For 12 crystals of space group Immm, maximum zone-centre phonon frequency without LO shift, Debye temperature and minimum optical phonon frequency were computed using r2SCAN in the unnamed code, and the results are collected below.

```
crystal	max. phonon at Γ, no LO shift (cm⁻¹)	elastic Debye temperature (K)	min. optical phonon at Γ (cm⁻¹)
VCu2	265	367	131.35
Mg2SnSe3	238	309	63.03
VNi2	280	502	189.28
KAg2Cl3	223	166	-48.69
Li2NiO2	635	620	281.92
Mg2SnS3	278	399	67.33
VPt2	230	368	107.47
Hf2GeSnO8	802	539	56.47
PdW2B2	811	449	119.65
Sc2InN3	560	694	141.07
Hf3TiO8	809	529	61.34
La5As4P	237	296	66.82
```

Sorting by maximum zone-centre phonon frequency without LO shift puts the crystals roughly, but not strictly, in order of rising Debye temperature. Not every pair fits. PdW2B2 has 811 cm⁻¹ for the maximum zone-centre phonon frequency without LO shift and Sc2InN3 has 560 cm⁻¹, but the Debye temperature of PdW2B2 (449 K) is lower than that of Sc2InN3 (694 K). At 694 K, the Debye temperature of Sc2InN3 is the highest in the set, while KAg2Cl3 sits at the bottom with 166 K. Reading the phonon frequencies, a minus sign marks an imaginary mode, and an imaginary mode means the structure is unstable in this form.